Crystals that contain hafnium: calculated minimum direct gap and effective hole mass

The minimum direct gap and effective hole mass of 11 crystals that contain hafnium are tabulated below. I obtained them from calculations with LDA, carried out in VASP. The crystal structures were relaxed beforehand with r2SCAN. I derived the mean atomic mass from each formula. It is not an output of the calculations.

```
crystal                minimum direct gap (eV)  hole mass (mₑ)  mean atomic mass (u)
ZrHfSi2O8 (Imm2)                           2.9             1.7                  37.8
HfSi2SnO8 (Imm2)                           2.9             1.6                  40.1
HfZn2SiO6 (R3)                             3.4             2.9                  43.3
HfSi2PbO8 (Imm2)                           1.4             1.7                  47.5
Hf2SiGeO8 (Imm2)                           2.4             1.7                  48.8
Sr3HfTiO7 (I4mm)                           2.0             1.4                  50.1
Hf3Si3N8 (R3)                              2.6             1.8                  52.3
HfSiS4 (I4_1/amd)                          1.7             1.0                  55.8
Ba2HfTiO6 (P4/mmm)                         1.9             1.2                  59.7
HfTiPb2O6 (P4/mmm)                         1.6             0.4                  73.7
HfNiGe (half-Heusler)                      1.2             0.5                 103.3
```

The data show an inverse link between effective hole mass and mean atomic mass, although some crystals may not follow it. An example against the trend: Hf3Si3N8 has a larger effective hole mass than HfSi2SnO8, 1.8 mₑ compared with 1.6 mₑ, and still a higher mean atomic mass, 52.3 u compared with 40.1 u. HfZn2SiO6 and ZrHfSi2O8 do not follow the tendency either. With 2.9 mₑ against 1.7 mₑ, HfZn2SiO6 has the larger effective hole mass, but its mean atomic mass is higher, at 43.3 u compared with 37.8 u for ZrHfSi2O8. HfZn2SiO6 has the largest effective hole mass in the table, at 2.9 mₑ, and HfTiPb2O6 the smallest effective hole mass, at 0.4 mₑ. Crystals that contain silicon (7 of them) average 1.8 mₑ in effective hole mass, while the remaining ones average 0.9 mₑ.